### Table: densities for crystals of space group R3m

The table lists densities for 11 crystals of space group R3m, calculated with LDA in CP2K 2026.2. Mean atomic masses come from the chemical formulas, not from the calculations.

\begin{tabular}{lrr}
\hline
crystal & density (g/cm³) & mean atomic mass (u) \\
\hline
B12AsP & 3.2 & 17 \\
B2SbAs & 5.9 & 55 \\
ZnGePbS4 & 5.1 & 68 \\
Mg6CdTe5Se2 & 4.0 & 75 \\
Ge3Sn & 5.7 & 84 \\
Ge2As2Te4S & 6.1 & 93 \\
NiTe & 8.4 & 93 \\
ZnCdTeSe & 5.8 & 96 \\
YBiSe2S & 6.3 & 98 \\
BiSbTe2S & 7.0 & 124 \\
ZrPbTe3 & 7.4 & 136 \\
\hline
\end{tabular}

As a rule, where the density is higher, the mean atomic mass is higher too. Compare NiTe with YBiSe2S: the density of NiTe is higher at 8.4 g/cm³ (against 6.3 g/cm³), but its mean atomic mass of 93 u is lower than the 98 u of YBiSe2S.

The volume per atom explains why YBiSe2S is less dense than NiTe despite its heavier atoms. It reaches 25.8 Å³ for YBiSe2S and only 18.3 Å³ for NiTe. Density is mean atomic mass divided by this volume, so the volume difference decides the result. Another case: B2SbAs shows a higher density than Mg6CdTe5Se2 does (5.9 g/cm³ and 4.0 g/cm³), and still its mean atomic mass, at 55 u, is lower than the 75 u of Mg6CdTe5Se2. Mg6CdTe5Se2 is less dense than B2SbAs even with heavier atoms, because its atoms take up more room (31.0 Å³ against 15.4 Å³). Density divides mean atomic mass by volume per atom, and here the volume term wins. Of all entries, NiTe has the highest density, 8.4 g/cm³, and B12AsP the lowest, 3.2 g/cm³.